Computed degree of spin polarisation near the Fermi level, maximum atomic spin moment and density of states near the Fermi level for crystals of space group P2/m

Calculated degree of spin polarisation near the Fermi level, maximum atomic spin moment and density of states near the Fermi level for 11 crystals of space group P2/m follow. Method: PBE, program: VASP. Atomic masses were taken from the formulas. They are not calculation output.

\begin{tabular}{lrrrr}
\hline
crystal & degree of spin polarisation (\%) & max. spin moment of an atom (μB) & DOS within 0.2 eV of the Fermi level (states/eV per atom) & mean atomic mass (u) \\
\hline
MnFeCoNi & 9 & 2.09 & 1.5 & 57.10 \\
Co4NiPtRu2 & 22 & 1.74 & 1.5 & 86.46 \\
Ti3Al2Cu & 9 & 0.32 & 1.0 & 43.52 \\
MnFe7 & 43 & 2.31 & 0.9 & 55.73 \\
FeNi & 60 & 2.65 & 0.8 & 57.27 \\
Mn2Fe3Ni5 & 35 & 3.31 & 0.7 & 57.09 \\
Fe3Pt & 56 & 2.76 & 0.7 & 90.65 \\
MnFe2Pt3 & 21 & 3.62 & 0.6 & 125.31 \\
MnFe2Pd3 & 52 & 3.77 & 0.6 & 80.98 \\
LiCo2O4 & 88 & 0.47 & 0.6 & 26.97 \\
NaLiFe2O4 & 89 & 3.84 & 0.5 & 25.70 \\
\hline
\end{tabular}

For the 3 crystals that contain cobalt, the mean density of states near the Fermi level comes to 1.2 states/eV per atom. The other crystals give 0.7 states/eV per atom. Density of states near the Fermi level and maximum atomic spin moment tend to move in opposite directions: where density of states near the Fermi level is higher, maximum atomic spin moment is usually smaller. Compare FeNi and LiCo2O4: density of states near the Fermi level is 0.8 states/eV per atom and 0.6 states/eV per atom, maximum atomic spin moment is 2.65 μB and 0.47 μB. So FeNi has the higher density of states near the Fermi level but the larger maximum atomic spin moment.